Calculated mean nearest-neighbour distance, maximum zone-centre phonon frequency without LO shift and minimum direct gap of crystals that contain tin

Values of mean nearest-neighbour distance, maximum zone-centre phonon frequency without LO shift and minimum direct gap are given for 7 crystals that contain tin. They were obtained from r2SCAN calculations run in the unnamed plane-wave code. The mean atomic mass is fixed by the formula and does not depend on the calculations.

\begin{tabular}{lrrrrr}
\hline
crystal & structure & mean nearest-neighbour distance (Å) & mean atomic mass (u) & max. phonon at Γ, no LO shift (cm⁻¹) & minimum direct gap (eV) \\
\hline
CaSnF6 & Fm-3m & 2.00 & 34.10 & 630 & 6.669 \\
GeSnO4 & P2\_1/c & 1.91 & 42.56 & 803 & 1.917 \\
Si5GeSn2 & Cmm2 & 2.45 & 56.31 & 454 & 0.401 \\
ZrSnS4 & I-4 & 2.41 & 56.36 & 381 & 1.919 \\
Si5Ge6Sn & C2 & 2.42 & 57.91 & 409 & 0.784 \\
SiGeSn & C2/m & 2.47 & 73.14 & 426 & 0.536 \\
ZnSnAs2 & I-42d & 2.51 & 83.48 & 236 & 0.332 \\
\hline
\end{tabular}

Crystals with a higher mean atomic mass tend to have a larger mean nearest-neighbour distance. Counter to this, GeSnO4 combines a higher mean atomic mass than CaSnF6 (42.56 u against 34.10 u) with a smaller mean nearest-neighbour distance (1.91 Å against 2.00 Å).